### Table of net spin moment per atom, volume per atom and density: crystals of space group Amm2 that contain aluminium

I ran PBEsol calculations in VASP for 6 crystals of space group Amm2 that contain aluminium and collected their net spin moment per atom, volume per atom and density in the table below.

| crystal | net moment per atom (μB) | volume per atom (Å³) | density (g/cm³) |
|---|---|---|---|
| Al3CoNi4Si2 | 0.032 | 11.2 | 6.4 |
| Zr4MnAl7 | 0.187 | 17.1 | 4.9 |
| Al2Co3Cu3 | 0.279 | 11.3 | 7.7 |
| MnAlBi2O6 | 0.398 | 11.7 | 8.4 |
| Y2V2AlSb | 0.536 | 21.2 | 5.6 |
| Y2Mn2AlSb | 0.911 | 20.3 | 5.9 |

I get the largest volume per atom for Y2V2AlSb, at 21.2 Å³, and the smallest volume per atom for Al3CoNi4Si2, at 11.2 Å³. Sorting by net spin moment per atom roughly sorts by volume per atom too, since larger net spin moments per atom tend to come with larger volumes per atom. Al2Co3Cu3 and Zr4MnAl7 go against this. Al2Co3Cu3 has the larger net spin moment per atom of the two, 0.279 μB compared with 0.187 μB, but its volume per atom, 11.3 Å³, is smaller than the 17.1 Å³ of Zr4MnAl7.